## Calculated density of states near the Fermi level and substitution energy of point defects in crystals that contain nitrogen

The table below gives the density of states near the Fermi level and substitution energy of 20 point defects in crystals that contain nitrogen, as calculated with PBEsol in VASP.

```
crystal    crystal structure                                                                defect  DOS within 0.4 eV of the Fermi level (states/eV per atom)  substitution energy (eV)
ZrTi3N4                Pm-3m                                            Pb-doped, cell of 32 atoms                                                        0.4                       8.8
NbW2CN2                P-6m2  Bi-doped, −2.4% biaxial strain in the (0001) plane, cell of 24 atoms                                                        0.3                       7.8
Ta2NbN3                 Amm2                                            Cl-doped, cell of 30 atoms                                                        0.2                       5.3
HfN                rock salt                                            Ga-doped, cell of 32 atoms                                                        0.3                       4.5
TaNbN2                   P-6                                             P-doped, cell of 36 atoms                                                        0.1                       4.0
CrMo3N4                P-3m1                                            In-doped, cell of 32 atoms                                                        0.5                       4.0
TaNb3N4                   Cm                                             C-doped, cell of 24 atoms                                                        0.3                       2.0
B4AsN3                  Pmm2                                            Zn-doped, cell of 32 atoms                                                        0.0                       2.0
TaWMoN3                 P3m1                                            Na-doped, cell of 24 atoms                                                        0.3                       1.4
ZrHf3C3N                 R3m                                             B-doped, cell of 32 atoms                                                        0.2                       1.2
TiVCN                    R3m                                            Nb-doped, cell of 28 atoms                                                        0.4                       1.1
TaNb2CN2                P3m1                                             W-doped, cell of 24 atoms                                                        0.3                       1.1
AlGa3PN3                P3m1                                            In-doped, cell of 32 atoms                                                        0.1                       0.7
ZrN                NiAs type                                            Ti-doped, cell of 36 atoms                                                        0.3                       0.6
Nb4Al2CN               P-3m1                                            Ta-doped, cell of 32 atoms                                                        0.4                       0.0
Ba3N                P6_3/mcm                                             Y-doped, cell of 24 atoms                                                        0.9                      -0.3
HfTaNb2N4               P3m1                                             O-doped, cell of 32 atoms                                                        0.2                      -0.9
WMoN2                   P3m1                                            Nb-doped, cell of 32 atoms                                                        0.4                      -1.7
Nb2AlN3                 C2/m                                             O-doped, cell of 36 atoms                                                        0.3                      -1.7
NbMoCN                  P3m1                                             O-doped, cell of 36 atoms                                                        0.3                      -3.0
```

The highest substitution energy in the table is found for Pb-doped ZrTi3N4 (8.8 eV), and the lowest for O-doped NbMoCN (-3.0 eV). No clear relation between the substitution energy and the density of states near the Fermi level can be seen in this table. The energies listed are for neutral defects, where atoms are exchanged with the pure elements.